# Crystals of two elements compared by density of states near the Fermi level, maximum zone-centre phonon frequency without LO shift and volume per atom

This table covers 9 crystals of two elements. Its columns give the density of states near the Fermi level, maximum zone-centre phonon frequency without LO shift and volume per atom, computed with PBEsol using the unnamed plane-wave code.

| crystal | DOS within 0.2 eV of the Fermi level (states/eV per atom) | max. phonon at Γ, no LO shift (cm⁻¹) | volume per atom (Å³) |
|---|---|---|---|
| Th2Si (I4/mcm) | 0.737 | 279 | 26.00 |
| In4Au (Ccce) | 0.376 | 142 | 24.22 |
| Zr3Ag (I4/mmm) | 1.120 | 192 | 20.49 |
| ThPt5 (P6/mmm) | 0.756 | 239 | 18.07 |
| Ti5Ta (P-62m) | 1.496 | 274 | 16.94 |
| Al4Cu (Ccce) | 0.332 | 339 | 16.53 |
| Zn2Al7 (P-31m) | 0.352 | 298 | 15.83 |
| WP2 (Cmc2_1) | 0.180 | 538 | 14.47 |
| VSi2 (Fddd) | 0.491 | 480 | 12.45 |

Put the maximum zone-centre phonon frequency without LO shift next to the volume per atom. Where the maximum zone-centre phonon frequency without LO shift is higher, the volume per atom is mostly smaller. Compare Th2Si with Zr3Ag. The maximum zone-centre phonon frequency without LO shift is 279 cm⁻¹ for Th2Si and 192 cm⁻¹ for Zr3Ag. The volume per atom is 26.00 Å³ for Th2Si and 20.49 Å³ for Zr3Ag. So here the trend breaks, since the volume per atom of Th2Si is larger. Compare Th2Si and Ti5Ta. Their maximum zone-centre phonon frequency without LO shift is nearly the same, 279 cm⁻¹ and 274 cm⁻¹. Their volume per atom is clearly different, 26.00 Å³ and 16.94 Å³.